### Results for crystals of three elements: Fermi velocities

Calculated values of Fermi velocities follow for 6 crystals of three elements. Method: LAK. Program: VASP 6.6.1. Geometries come from an earlier relaxation with r2SCAN+rVV10. The column of mean atomic mass needs no calculation, only the formula.

```
crystal,mean atomic mass (u),mean Fermi velocity (×10⁵ m/s)
CdSnTe2 (P4mm),122,5.432
IrTeO (P3m1),112,2.466
SiSn2C (R3m),69,7.446
SiGe2C (R3m),46,7.528
ZnGeN2 (P-6m2),42,3.481
ZnSiN2 (P-6m2),30,5.052
```

There is no clear relation between the Fermi velocity and the mean atomic mass in this table.